This page collects maximum zone-centre phonon frequency without LO shift and mean nearest-neighbour distance for 9 crystals of four elements. All values come from PBE calculations in VASP 6.6.1.

```
crystal    structure  max. phonon at Γ, no LO shift (cm⁻¹)  mean nearest-neighbour distance (Å)
La2ScAlO6     P4/mmm                                   721                               2.0890
NiCuAgBi       F-43m                                   131                               2.8269
Mg2ZrHfO6     P4/mmm                                   875                               2.2054
GeSnSeS       P4/mmm                                   138                               2.8670
LaBe2N2Cl      P-6m2                                   784                               2.0629
CaTiTeO2        P3m1                                   550                               2.2223
InAuTeSe        P3m1                                   207                               2.6766
Li2HIO          Pnma                                  3563                               1.7122
AlGaBiN         Pmm2                                   710                               2.1867
```

- Crystals with a higher maximum zone-centre phonon frequency without LO shift mostly have a smaller mean nearest-neighbour distance.
- Compare Mg2ZrHfO6 with La2ScAlO6: Mg2ZrHfO6 has the higher maximum zone-centre phonon frequency without LO shift, 875 cm⁻¹ against 721 cm⁻¹, while its mean nearest-neighbour distance of 2.2054 Å is larger than the 2.0890 Å of La2ScAlO6.
- GeSnSeS shows the largest mean nearest-neighbour distance in the table, at 2.8670 Å, while Li2HIO has the smallest, at 1.7122 Å.